Results for crystals that contain sulfur: static permittivity, mean nearest-neighbour distance, maximum zone-centre phonon frequency without LO shift and effective hole mass

The table below lists the static permittivity, mean nearest-neighbour distance, maximum zone-centre phonon frequency without LO shift and effective hole mass of 7 crystals that contain sulfur, which I calculated with PBE+D3(BJ) in VASP.

| crystal | structure | static relative permittivity | mean nearest-neighbour distance (Å) | max. phonon at Γ, no LO shift (cm⁻¹) | hole mass (mₑ) |
|---|---|---|---|---|---|
| SiS2 | P4_2/nmc | 7.8 | 2.15 | 641.88 | 1.0 |
| SiS2 | Ibam | 5.5 | 2.14 | 611.84 | 1.5 |
| BeSnS2 | Cm | 16.2 | 2.20 | 562.17 | 0.5 |
| Al2SeS | P-6m2 | 8.3 | 2.38 | 483.69 | 0.5 |
| WMoS4 | P-6m2 | 12.3 | 2.40 | 467.14 | 0.7 |
| WMoS4 | Pm | 12.5 | 2.40 | 451.60 | 0.7 |
| W3MoS8 | R3m | 12.2 | 2.40 | 443.65 | 0.6 |

The mean nearest-neighbour distance and the maximum zone-centre phonon frequency without LO shift tended to move in opposite directions: where the mean nearest-neighbour distance was larger, the maximum zone-centre phonon frequency without LO shift was mostly lower. SiS2 (P4_2/nmc) and SiS2 (Ibam) did not fit this. The mean nearest-neighbour distance of SiS2 (P4_2/nmc) was larger (2.15 Å against 2.14 Å), but its maximum zone-centre phonon frequency without LO shift was higher, 641.88 cm⁻¹ against 611.84 cm⁻¹. Of all the crystals in the table, SiS2 (P4_2/nmc) came out with the highest maximum zone-centre phonon frequency without LO shift, 641.88 cm⁻¹, while W3MoS8 came out with the lowest maximum zone-centre phonon frequency without LO shift, 443.65 cm⁻¹.